Values of lattice parameter a and density for 15 crystals with the cubic Laves structure. They were calculated in VASP with LDA. The mean atomic mass is given for reference. It follows directly from the formula.

```json
[
  {"crystal": "CaLi2", "a (Å)": 8.49, "density (g/cm³)": 1.2, "mean atomic mass (u)": 18},
  {"crystal": "ScAl2", "a (Å)": 7.46, "density (g/cm³)": 3.2, "mean atomic mass (u)": 33},
  {"crystal": "MgCu2", "a (Å)": 6.83, "density (g/cm³)": 6.3, "mean atomic mass (u)": 50},
  {"crystal": "MgZn2", "a (Å)": 7.14, "density (g/cm³)": 5.7, "mean atomic mass (u)": 52},
  {"crystal": "LaMg2", "a (Å)": 8.54, "density (g/cm³)": 4.0, "mean atomic mass (u)": 63},
  {"crystal": "HfV2", "a (Å)": 7.13, "density (g/cm³)": 10.3, "mean atomic mass (u)": 93},
  {"crystal": "YRh2", "a (Å)": 7.39, "density (g/cm³)": 9.7, "mean atomic mass (u)": 98},
  {"crystal": "SrPd2", "a (Å)": 7.69, "density (g/cm³)": 8.8, "mean atomic mass (u)": 100},
  {"crystal": "LaRu2", "a (Å)": 7.55, "density (g/cm³)": 10.5, "mean atomic mass (u)": 114},
  {"crystal": "HfMo2", "a (Å)": 7.45, "density (g/cm³)": 11.9, "mean atomic mass (u)": 123},
  {"crystal": "YbRh2", "a (Å)": 7.34, "density (g/cm³)": 12.7, "mean atomic mass (u)": 126},
  {"crystal": "NaPt2", "a (Å)": 7.42, "density (g/cm³)": 13.4, "mean atomic mass (u)": 138},
  {"crystal": "SrIr2", "a (Å)": 7.59, "density (g/cm³)": 14.4, "mean atomic mass (u)": 157},
  {"crystal": "YPt2", "a (Å)": 7.55, "density (g/cm³)": 14.8, "mean atomic mass (u)": 160},
  {"crystal": "Au2Bi", "a (Å)": 7.89, "density (g/cm³)": 16.3, "mean atomic mass (u)": 201}
]
```

There is no clear link between lattice parameter a and mean atomic mass here. Lattice parameter a ranges from 6.83 Å for MgCu2 to 8.54 Å for LaMg2.